### Table of crystals of space group Pmn2_1 with minimum direct gaps

Below are 6 crystals of space group Pmn2_1. The columns give their minimum direct gaps. These values come from PBE+D3 calculations in Quantum ESPRESSO. A separate relaxation with PBE gave the crystal structures. The mean atomic mass does not come from the calculations. The formula fixes it.

```
crystal,minimum direct gap (eV),mean atomic mass (u)
In2PCl,0.47,74.02
Ga2PCl,0.60,51.47
GeSnO4,0.70,42.56
CdSO4,3.24,34.74
Al2PCl,1.71,30.10
Li3PO4,6.05,14.47
```

Crystals with a higher mean atomic mass mostly have a smaller minimum direct gap. This is a tendency, not a strict rule. CdSO4 and Al2PCl go against this tendency. CdSO4 has the higher mean atomic mass, 34.74 u against 30.10 u. Yet its minimum direct gap is larger, 3.24 eV against 1.71 eV. Of all crystals here, Li3PO4 has the largest minimum direct gap. Its value is 6.05 eV. The smallest minimum direct gap is that of In2PCl, at 0.47 eV. The series Al2PCl 1.71 eV, Ga2PCl 0.60 eV, In2PCl 0.47 eV replaces one element by the next in its group. Each step lowers the minimum direct gap. Split the table by whether the crystals contain chlorine. The 3 that do have a mean minimum direct gap of 0.93 eV. The rest have 3.33 eV.